### Crystals of space group P422: elastic constant C11, shear modulus, lattice parameter a and elastic constant C33

The table below gives the elastic constant C11, shear modulus, lattice parameter a and elastic constant C33 of 11 crystals of space group P422. All values come from MACE-MPA-0 calculations carried out in MACE.

```
crystal,C11 (GPa),shear modulus (GPa),a (Å),C33 (GPa)
CoNiW8Si2,470,121,5.93,444
ZrHfGe2O8,316,75,5.15,452
HfNbGe2O8,314,76,5.08,420
HfWS8,127,39,5.57,148
TaNbS8,120,37,5.57,141
TaNbSe8,110,32,6.05,112
HfWSe8,94,30,6.05,121
Mn2In8NiCu,89,25,6.60,75
TiWTe8,77,21,6.61,61
Mn2ZnIn8Cu,75,21,6.77,82
HfWTe8,75,23,6.65,82
```

On the whole, the lattice parameter a falls as the elastic constant C11 rises, although the trend admits exceptions. CoNiW8Si2 and HfNbGe2O8 depart from the trend. With an elastic constant C11 of 470 GPa, CoNiW8Si2 exceeds HfNbGe2O8 (314 GPa), yet the lattice parameter a of CoNiW8Si2, 5.93 Å, is larger than that of HfNbGe2O8, 5.08 Å. In the series HfWS8 5.57 Å, HfWSe8 6.05 Å, HfWTe8 6.65 Å, one element descends its group and the lattice parameter a climbs with every substitution. Not every crystal in this set is known to be makeable, since calculations of this kind do not decide the question. Some exist only on paper.